The table gives band gaps of 11 crystals of space group I4_1/amd. These are calculated values, obtained with SCAN in VASP 6.6.1. The crystal structures were relaxed beforehand with r2SCAN. The mean atomic mass is not a calculated result. It follows from the formula.

| crystal | mean atomic mass (u) | band gap (eV) |
|---|---|---|
| CaO2 | 24 | 0.000 |
| MgZnO2 | 30 | 2.524 |
| YPO4 | 31 | 6.576 |
| CaSi2 | 32 | 0.000 |
| YAsO4 | 38 | 4.580 |
| HfSiO4 | 45 | 5.933 |
| YSbO4 | 46 | 2.994 |
| SrSi2 | 48 | 0.000 |
| ZnSnO2 | 54 | 0.285 |
| CsReO4 | 64 | 4.593 |
| WB | 97 | 0.000 |

The series YPO4 6.576 eV, YAsO4 4.580 eV, YSbO4 2.994 eV replaces one element by the next one down its group. Each step lowers the band gap. Knowing the mean atomic mass of a crystal in this table does not help predict its band gap. Grouped by whether they contain oxygen: mean band gap is 3.436 eV for the 8 that do and 0.000 eV for those that do not.